# Crystals that contain silicon, mean nearest-neighbour distance and formation energy

We calculated mean nearest-neighbour distance and formation energy for 16 crystals that contain silicon with SevenNet-l3i5, running SevenNet. The values follow. Mean atomic masses come from the formulas, not from the calculations.

```
crystal,structure,mean nearest-neighbour distance (Å),mean atomic mass (u),formation energy (eV/atom)
Pt4SiGe,Pmc2_1,2.454,147,-0.50
Pt2Si,Pnma,2.417,139,-0.64
PtRuSiGe,Pm,2.454,99,-0.53
ZrPt3Si4,Pm,2.490,99,-0.66
SiTeS,I2_12_12_1,2.291,63,-0.32
Cu2HgSiO4,P-3m1,1.926,52,-0.63
V2Mn2SiGe,P4mm,2.410,52,-0.31
EuSiN2,P3m1,1.886,52,-0.68
Co3PdSi4,R3,2.342,49,-0.53
SiSnC2,Cm,1.972,43,0.33
LaYSi2O7,C2/c,1.768,36,-3.19
SiGe3O8,Pmm2,1.846,31,-1.84
Si4GeSnN8,P1,1.772,30,-0.58
Na4SiGeO6,Cm,1.895,24,-2.08
SiO2,P3_121,1.625,20,-2.79
SiCO4,P-3m1,1.466,17,-1.35
```

The largest mean nearest-neighbour distance is that of ZrPt3Si4, at 2.490 Å, and the smallest is that of SiCO4, at 1.466 Å. Broadly, mean atomic mass rises with mean nearest-neighbour distance. An exception is SiSnC2. Its mean nearest-neighbour distance, 1.972 Å, is larger than that of EuSiN2, 1.886 Å, but its mean atomic mass, 43 u, is lower than the 52 u of EuSiN2. Pt2Si and V2Mn2SiGe match in mean nearest-neighbour distance (2.417 Å against 2.410 Å) but not in mean atomic mass (139 u against 52 u).